## Surface energy and mean nearest-neighbour distance of films that contain hafnium

Below are calculated surface energy and mean nearest-neighbour distance for 9 films that contain hafnium. Method: PET-OMat-S, program: UPET.

```
crystal         crystal structure    film  surface energy (J/m²)  mean nearest-neighbour distance (Å)
HfGa(11-20)               WC type   7.8 Å                    1.3                               2.8058
Hf2NiRu(110)               P4/mmm   8.9 Å                    1.7                               2.6284
HfTiSi2(100)               Pmn2_1   5.5 Å                    1.8                               2.5062
Hf4CN(010)                   Cmmm   3.8 Å                    1.9                               2.2290
HfTaNbC3(110)                I4mm   6.7 Å                    1.4                               2.2032
Hf3TiN2(010)                 Amm2  15.0 Å                    2.0                               2.1558
ZrHf3N4(100)                 Imm2   7.8 Å                    1.9                               2.1497
HfO2(010)                  P2_1/c   7.8 Å                    2.5                               2.0181
Li2HfN2(10-11)              P-3m1  10.0 Å                    2.2                               1.9855
```

HfGa(11-20) has the largest mean nearest-neighbour distance in the table at 2.8058 Å, and Li2HfN2(10-11) the smallest at 1.9855 Å. Crystals with a higher surface energy mostly have a smaller mean nearest-neighbour distance, though not in every case. This does not hold for HfTiSi2(100) and HfTaNbC3(110), though: the surface energy of HfTiSi2(100) is higher (1.8 J/m² compared with 1.4 J/m²), yet its mean nearest-neighbour distance is larger than that of HfTaNbC3(110) (2.5062 Å compared with 2.2032 Å).